## Work function, surface energy and density of states near the Fermi level for films with (010) faces that contain silicon

The data set covers 9 films with (010) faces that contain silicon. For each crystal it gives work function, surface energy and density of states near the Fermi level, calculated with PBE using Quantum ESPRESSO.

<table>
<tr><th>crystal</th><th>crystal structure</th><th>film</th><th>work function (eV)</th><th>surface energy (J/m²)</th><th>DOS within 0.2 eV of the Fermi level (states/eV per atom)</th></tr>
<tr><td>CoNiSi2(010)</td><td>Pmc2_1</td><td>11.6 Å</td><td>4.16</td><td>2.9</td><td>0.5</td></tr>
<tr><td>ZrTiSi2(010)</td><td>Pmc2_1</td><td>15.5 Å</td><td>3.74</td><td>2.3</td><td>0.6</td></tr>
<tr><td>HfTiSi2(010)</td><td>P2_1/m</td><td>3.7 Å</td><td>4.14</td><td>1.9</td><td>0.7</td></tr>
<tr><td>WMoSi2Ge2(010)</td><td>Cmmm</td><td>4.0 Å</td><td>4.49</td><td>1.7</td><td>1.1</td></tr>
<tr><td>NbWSi2Ge2(010)</td><td>Amm2</td><td>4.7 Å</td><td>4.45</td><td>1.7</td><td>1.0</td></tr>
<tr><td>Ni2SiGe(010)</td><td>P2_1/m</td><td>6.9 Å</td><td>4.65</td><td>1.6</td><td>0.5</td></tr>
<tr><td>NiPtSiGe(010)</td><td>P2_1/m</td><td>5.3 Å</td><td>4.64</td><td>1.4</td><td>0.5</td></tr>
<tr><td>TiPdSi2(010)</td><td>P2_1/m</td><td>7.1 Å</td><td>4.52</td><td>1.4</td><td>0.6</td></tr>
<tr><td>HfSi(010)</td><td>NiAs type</td><td>9.7 Å</td><td>4.49</td><td>1.3</td><td>0.3</td></tr>
</table>

The surface energy ranges from 1.3 J/m² for HfSi(010) to 2.9 J/m² for CoNiSi2(010). Crystals with a higher surface energy mostly have a smaller work function. Ni2SiGe(010) and HfSi(010) run against this tendency. The surface energy of Ni2SiGe(010) is higher, at 1.6 J/m² against 1.3 J/m². Yet its work function is larger, at 4.65 eV against 4.49 eV.